The table lists the volume per atom and maximum atomic spin moment of 11 crystals of space group P1, calculated with PBE+U in VASP.

```
crystal       volume per atom (Å³)  max. spin moment of an atom (μB)
La3ZrCo5O14                   13.5                              3.00
MgZn8FeO10                    12.5                              3.72
Mn3GeSn3O8                    19.2                              4.57
TiVMn4O8                      12.0                              4.60
CoBi2O6                       13.1                              2.95
Li8Cr2Cu3O10                  10.3                              2.91
Ba5LiV4O15                    13.7                              1.01
BaCa2V6O15                    12.4                              1.01
Li5Zr2Co3O10                  10.0                              3.07
Li3Co3AgO6                    11.8                              2.68
Na6V2PtF18                    14.8                              0.98
```

Sorting by maximum atomic spin moment gives no clear order in the volume per atom. Mean maximum atomic spin moment: 1.90 μB for the 4 crystals that contain vanadium, 3.27 μB for the rest. Range of the maximum atomic spin moment: from 0.98 μB for Na6V2PtF18 to 4.60 μB for TiVMn4O8. Whether each of these crystals can actually be made is not established by the calculations, and some are known only on paper.